Here are calculated effective electron mass and band gap for 7 crystals of three elements. The calculations were done with SCAN in VASP. All structures come from an earlier relaxation with r2SCAN.

| crystal | electron mass (mₑ) | band gap (eV) |
|---|---|---|
| Sc2Si2O7 (C2/m) | 1.94 | 4.941 |
| CrPO4 (Cmcm) | 1.15 | 2.112 |
| Si3Sn9O16 (C222) | 0.49 | 1.466 |
| Al3BN4 (Cm) | 0.49 | 4.092 |
| Ge3Sn9O16 (C222) | 0.49 | 1.743 |
| Sc4GaN5 (R-3m) | 0.34 | 0.746 |
| Zn4Te3Se (I-42m) | 0.10 | 1.513 |

Of all entries, Sc2Si2O7 has the largest effective electron mass, at 1.94 mₑ, and Zn4Te3Se has the smallest, at 0.10 mₑ. Crystals with a larger effective electron mass mostly have a larger band gap as well, though not in every case.

CrPO4 does not fit the trend. Compared with Al3BN4, its effective electron mass is larger (1.15 mₑ against 0.49 mₑ), while its band gap is smaller (2.112 eV against 4.092 eV). Mean effective electron mass: 1.02 mₑ for the 4 crystals that contain oxygen, 0.31 mₑ for all others.